Crystals of two elements: density of states near the Fermi level and Fermi velocity

We calculated the density of states near the Fermi level and Fermi velocity of 13 crystals of two elements. The method was PBEsol+SOC, and the program was FLEUR. All calculations start from structures that r2SCAN had already relaxed. The mean atomic mass in the table comes from the formula alone. No calculation was needed for it.

| crystal | DOS within 0.2 eV of the Fermi level (states/eV per atom) | mean atomic mass (u) | mean Fermi velocity (×10⁵ m/s) |
|---|---|---|---|
| LuTe (WC type) | 1.00 | 151 | 3.744 |
| Al3Cu (P4/mmm) | 0.29 | 36 | 11.032 |
| RuSi2 (fluorite) | 0.73 | 52 | 5.679 |
| IrSi2 (fluorite) | 0.32 | 83 | 7.859 |
| NiSi2 (fluorite) | 0.30 | 38 | 6.517 |
| AuPd3 (I4/mmm) | 1.56 | 129 | 2.377 |
| Cu3Au (I4/mmm) | 0.29 | 97 | 9.891 |
| CoSi2 (fluorite) | 0.34 | 38 | 7.518 |
| YMg (CsCl type) | 1.31 | 57 | 2.973 |
| TiTe (WC type) | 0.34 | 88 | 1.905 |
| YTe (WC type) | 1.35 | 108 | 2.675 |
| YS (rock salt) | 0.45 | 60 | 8.806 |
| Al3Pt (P4/mmm) | 0.33 | 69 | 8.264 |

The Fermi velocity of Al3Cu is the highest in this set, at 11.032 ×10⁵ m/s. At the other end, TiTe has a Fermi velocity of 1.905 ×10⁵ m/s. The density of states near the Fermi level generally decreases with increasing Fermi velocity. This holds for most, though not necessarily all, of the crystals. An example against the trend is YS. Its Fermi velocity of 8.806 ×10⁵ m/s exceeds the 6.517 ×10⁵ m/s of NiSi2. Its density of states near the Fermi level of 0.45 states/eV per atom is nonetheless higher than that of NiSi2, which is 0.30 states/eV per atom. The 3 crystals that contain tellurium have a mean Fermi velocity of 2.775 ×10⁵ m/s. For the others, the mean is 7.092 ×10⁵ m/s.